Densities of states near the Fermi level in crystals of space group P4/mmm

Calculations with rSCAN in VASP provide the densities of states near the Fermi level of the 10 crystals of space group P4/mmm compiled below. Before these calculations, all structures were relaxed with r2SCAN. The mean atomic mass follows from the formula alone and was not calculated.

```
crystal     mean atomic mass (u)  DOS within 0.2 eV of the Fermi level (states/eV per atom)
Ba2TaIrO6                  74.38                                                        0.1
Sr2TiNbO6                  41.20                                                        0.2
CsLaPb2O6                  78.22                                                        0.2
Ba2TiNbO6                  51.14                                                        0.2
BaGa2SnO6                  49.15                                                        0.3
Al4Ni3Ag                   48.98                                                        0.3
Al4Ni3Pd                   48.80                                                        0.4
SrAl2PbO6                  44.48                                                        0.5
Ti4Co4NiRu                 58.70                                                        0.9
TiNb4Ru5                   92.48                                                        1.0
```

In this set, mean atomic mass and density of states near the Fermi level do not appear to be related in any clear way. The density of states near the Fermi level of TiNb4Ru5, 1.0 states/eV per atom, is the highest density of states near the Fermi level in the set. At the other end lies Ba2TaIrO6, with 0.1 states/eV per atom. For the 6 crystals that contain oxygen, the density of states near the Fermi level averages 0.2 states/eV per atom. The other crystals average 0.7 states/eV per atom.